Computed values of maximum shift of a host atom, defect formation energy and maximum gap near the Fermi level in point defects in crystals that contain silicon

This table covers 11 point defects in crystals that contain silicon. For each crystal it gives maximum shift of a host atom, defect formation energy and maximum gap near the Fermi level. The values come from PBE calculations run in the unnamed code.

```json
[
  {"crystal": "TiSi2O6", "crystal structure": "C2", "defect": "Si vacancy, cell of 35 atoms", "max. shift of a host atom (Å)": 0.49, "defect formation energy (eV)": 15.602, "max. gap near the Fermi level (eV)": 2.5},
  {"crystal": "LuScSi2O7", "crystal structure": "C2", "defect": "Si vacancy, cell of 32 atoms", "max. shift of a host atom (Å)": 0.75, "defect formation energy (eV)": 14.961, "max. gap near the Fermi level (eV)": 4.0},
  {"crystal": "SiC", "crystal structure": "P6_3mc", "defect": "C interstitial, cell of 33 atoms", "max. shift of a host atom (Å)": 0.91, "defect formation energy (eV)": 6.574, "max. gap near the Fermi level (eV)": 0.3},
  {"crystal": "ScInSiGeO7", "crystal structure": "P1", "defect": "O vacancy (site 6 of 7), cell of 32 atoms", "max. shift of a host atom (Å)": 0.58, "defect formation energy (eV)": 5.142, "max. gap near the Fermi level (eV)": 2.1},
  {"crystal": "ScInSi2O7", "crystal structure": "C2", "defect": "O vacancy (site 3 of 4), cell of 32 atoms", "max. shift of a host atom (Å)": 0.34, "defect formation energy (eV)": 5.139, "max. gap near the Fermi level (eV)": 2.9},
  {"crystal": "Si3SnO8", "crystal structure": "Immm", "defect": "Sn-on-Si antisite (4-fold site), cell of 36 atoms", "max. shift of a host atom (Å)": 0.23, "defect formation energy (eV)": 3.830, "max. gap near the Fermi level (eV)": 3.1},
  {"crystal": "ZnSiO3", "crystal structure": "R-3", "defect": "Si-on-Zn antisite, cell of 40 atoms", "max. shift of a host atom (Å)": 0.21, "defect formation energy (eV)": 2.297, "max. gap near the Fermi level (eV)": 2.5},
  {"crystal": "Y2Si2O7", "crystal structure": "C2/m", "defect": "O interstitial, cell of 34 atoms", "max. shift of a host atom (Å)": 0.46, "defect formation energy (eV)": 1.525, "max. gap near the Fermi level (eV)": 4.3},
  {"crystal": "SiGe3", "crystal structure": "R-3m", "defect": "Si-on-Ge antisite (site 1 of 3), cell of 72 atoms", "max. shift of a host atom (Å)": 0.05, "defect formation energy (eV)": 0.054, "max. gap near the Fermi level (eV)": 0.3},
  {"crystal": "Si2GeN4", "crystal structure": "I-42d", "defect": "Si-on-Ge antisite, cell of 28 atoms", "max. shift of a host atom (Å)": 0.10, "defect formation energy (eV)": -2.268, "max. gap near the Fermi level (eV)": 3.1},
  {"crystal": "SiGe4SnN8", "crystal structure": "P1", "defect": "Si-on-Ge antisite (site 3 of 4), cell of 28 atoms", "max. shift of a host atom (Å)": 0.11, "defect formation energy (eV)": -2.283, "max. gap near the Fermi level (eV)": 1.4}
]
```

- As a rule, the maximum shift of a host atom is larger in crystals whose defect formation energy is higher.
- Compare the Si vacancy in TiSi2O6 with the C interstitial in SiC. The defect formation energy is 15.602 eV for the Si vacancy in TiSi2O6 and 6.574 eV for the C interstitial in SiC, so it is higher for the Si vacancy in TiSi2O6. The maximum shift of a host atom is 0.49 Å for the Si vacancy in TiSi2O6 and 0.91 Å for the C interstitial in SiC, which is smaller for the Si vacancy in TiSi2O6.
- Of the crystals in the table, 4 contain germanium. Their mean maximum shift of a host atom is 0.21 Å. For the rest the mean is 0.48 Å.
- The maximum shift of a host atom is largest for the C interstitial in SiC (0.91 Å) and smallest for the Si-on-Ge antisite in SiGe3 (0.05 Å).